Comparison of band gap, surface energy and ionisation energy across films that contain oxygen

The table below lists the band gap, surface energy and ionisation energy of 20 films that contain oxygen, all calculated with PBE in Quantum ESPRESSO 7.5.

| crystal | crystal structure | film | band gap (eV) | surface energy (J/m²) | ionisation energy (eV) |
|---|---|---|---|---|---|
| MgZnO2(100) | Pmn2_1 | 9.9 Å | 2.1 | 1.096 | 5.8 |
| Li3Al2GaO6(10-10) | P31m | 4.6 Å | 2.3 | 1.109 | 6.0 |
| LiPbIO(010) | C2/m | 8.1 Å | 2.7 | 0.192 | 5.4 |
| InCuO2(11-20) | R-3m | 6.7 Å | 0.3 | 0.792 | 4.7 |
| Li3Zn2SbO6(010) | C2/m | 4.6 Å | 2.1 | 0.910 | 5.5 |
| Cs2O(11-20) | R-3m | 12.8 Å | 0.6 | 0.136 | 2.1 |
| Sr2MgWO6(100) | I4/m | 8.4 Å | 1.9 | 1.181 | 5.3 |
| Mg2ZnCdO4(11-20) | R3m | 4.7 Å | 1.2 | 1.316 | 5.3 |
| TiO2(100) | Pbcn | 6.9 Å | 2.5 | 1.048 | 7.8 |
| GeSnO4(100) | Cmmm | 9.8 Å | 0.5 | 1.019 | 7.7 |
| SrHfCO(11-20) | R3m | 5.2 Å | 0.4 | 1.562 | 2.9 |
| ZrO2(100) | P4_2/nmc | 3.6 Å | 3.6 | 0.761 | 6.2 |
| YClO(100) | P4/nmm | 9.8 Å | 4.2 | 0.707 | 6.0 |
| SrSb2O6(11-20) | P-31m | 5.4 Å | 2.3 | 0.930 | 6.6 |
| TiSnO4(100) | Cmmm | 10.0 Å | 1.0 | 1.027 | 7.5 |
| ZrGeO4(100) | Cmmm | 9.9 Å | 0.6 | 0.808 | 7.5 |
| Al2O3(100) | Pbcn | 10.6 Å | 3.9 | 1.307 | 6.1 |
| BiVO4(001) | I4_1/a | 11.8 Å | 2.3 | 0.317 | 7.3 |
| Li6TeO6(10-11) | R-3 | 5.0 Å | 2.7 | 0.477 | 4.7 |
| Y2O3(0001) | R-3c | 15.2 Å | 2.2 | 1.356 | 3.5 |

In this set, InCuO2(11-20) has the smallest band gap, at 0.3 eV, and YClO(100) the largest band gap, at 4.2 eV. Across these crystals, the band gap and the ionisation energy do not appear to be related in any obvious way.